This table holds calculated shear modulus, Poisson's ratio and density for 16 crystals that contain zirconium. The method was PET-MAD-S 1.6, and the program was UPET.

| crystal | structure | shear modulus (GPa) | Poisson's ratio | density (g/cm³) |
|---|---|---|---|---|
| Zr2W3N5 | P-6m2 | 150.7 | 0.2547 | 12.2 |
| ZrHf4CN4 | R3m | 142.1 | 0.2346 | 12.2 |
| ZrHf4C5 | Immm | 171.5 | 0.1849 | 11.4 |
| ZrHfMo2N4 | P-6m2 | 151.0 | 0.2232 | 9.8 |
| ZrTaNb2N4 | P-6m2 | 178.3 | 0.2037 | 9.7 |
| ZrHfMo2N4 | P2/m | 169.1 | 0.2455 | 9.7 |
| Zr2Hf2C3N | R-3m | 155.7 | 0.2132 | 9.7 |
| Zr2HfN3 | C2/m | 132.1 | 0.2420 | 9.3 |
| ZrTiPt2Si4 | Pm | 59.7 | 0.3243 | 8.8 |
| ZrIn3N4 | Pm-3m | 107.7 | 0.2568 | 8.1 |
| ZrHfTi2N4 | Cm | 140.6 | 0.2428 | 8.1 |
| ZrV2 | cubic Laves | 29.9 | 0.3721 | 6.4 |
| Zr6AlSiC4 | P-6m2 | 100.0 | 0.2272 | 5.8 |
| ZrSi3Ge4 | Cm | 49.0 | 0.2441 | 5.1 |
| ZrTiSi2 | Pmn2_1 | 91.0 | 0.2198 | 5.0 |
| ZrAlB4 | Pmmm | 106.5 | 0.2524 | 4.6 |

- The shear modulus hardly separates ZrIn3N4 (107.7 GPa) from ZrAlB4 (106.5 GPa). The density does, at 8.1 g/cm³ and 4.6 g/cm³.
- A higher shear modulus usually goes with a higher density in this table.
- Not all pairs follow the trend. ZrTaNb2N4 has a higher shear modulus than Zr2W3N5 (178.3 GPa vs. 150.7 GPa). Its density is lower, though: 9.7 g/cm³ vs. 12.2 g/cm³.